# Crystals of space group P6_3/mmc compared by volume per atom, elastic constant C44 and density

The table covers 12 crystals of space group P6_3/mmc. For each one it lists the volume per atom, elastic constant C44 and density, as calculated in UPET 0.3.1 with PET-MAD-S 1.6.

```
crystal  volume per atom (Å³)  C44 (GPa)  density (g/cm³)
Cs2Te                  47.411          7            4.593
Cs2Se                  40.954         10            4.660
Sn                     35.574         17            5.541
K2HgAs                 31.483         12            4.664
CaLaSn                 30.679         36            5.371
CaInAs                 25.489         14            4.991
Li2MgPb                22.611         13            4.505
Ga2Mo                  16.477         82            7.907
V2GaP                  14.569        136            5.772
Hf4AlN3                13.604        151           11.946
ScTaC2                 11.751        105            8.829
C                       5.639        439            3.537
```

Compare volume per atom and elastic constant C44 and you find that the larger the volume per atom, the lower the elastic constant C44, in most but not all cases. A counterexample is Sn, which has a larger volume per atom than Li2MgPb (35.574 Å³ against 22.611 Å³) and still an elastic constant C44 that is higher (17 GPa against 13 GPa). The elastic constant C44 runs from 7 GPa for Cs2Te up to 439 GPa for C.